### Results for crystals of space group P6_3/mmc that contain carbon: volume per atom and density

The volume per atom and density in this table rest on calculations with SevenNet-0 in SevenNet and cover 14 crystals of space group P6_3/mmc that contain carbon. The mean atomic mass listed here derives from the formula and needs no calculation.

| crystal | volume per atom (Å³) | mean atomic mass (u) | density (g/cm³) |
|---|---|---|---|
| Ti3Al3C5 | 10.83 | 25.87 | 3.97 |
| TiC | 12.26 | 29.94 | 4.06 |
| Nb3Al3C5 | 11.59 | 38.16 | 5.47 |
| Nb4SiC3 | 12.80 | 54.47 | 7.06 |
| AgC | 14.80 | 59.94 | 6.73 |
| Zr2TiC | 17.39 | 60.58 | 5.78 |
| Nb2GeC | 14.61 | 67.61 | 7.69 |
| Zr2SeC | 16.70 | 68.36 | 6.80 |
| Zr2InC | 18.58 | 77.32 | 6.91 |
| Zr2SnC | 18.27 | 78.29 | 7.11 |
| Zr2TlC | 18.95 | 99.71 | 8.74 |
| TiW3C2 | 12.78 | 103.90 | 13.50 |
| ZrW3C2 | 13.93 | 111.13 | 13.24 |
| HfW3C2 | 13.77 | 125.67 | 15.16 |

At 15.16 g/cm³, the density of HfW3C2 is the highest in the table. The lowest density belongs to Ti3Al3C5, with 3.97 g/cm³. The table shows a tendency for the density to be higher when the mean atomic mass is higher. One exception involves Zr2TiC and Nb4SiC3. The mean atomic mass of Zr2TiC (60.58 u) exceeds that of Nb4SiC3 (54.47 u), while its density (5.78 g/cm³) is lower than that of Nb4SiC3 (7.06 g/cm³). The atoms of Zr2TiC weigh more on average than those of Nb4SiC3, but they also occupy more space (17.39 Å³ against 12.80 Å³ per atom). This makes Zr2TiC the less dense crystal. Averaged over the 3 crystals that contain tungsten, the density is 13.97 g/cm³. The remaining crystals average 6.39 g/cm³.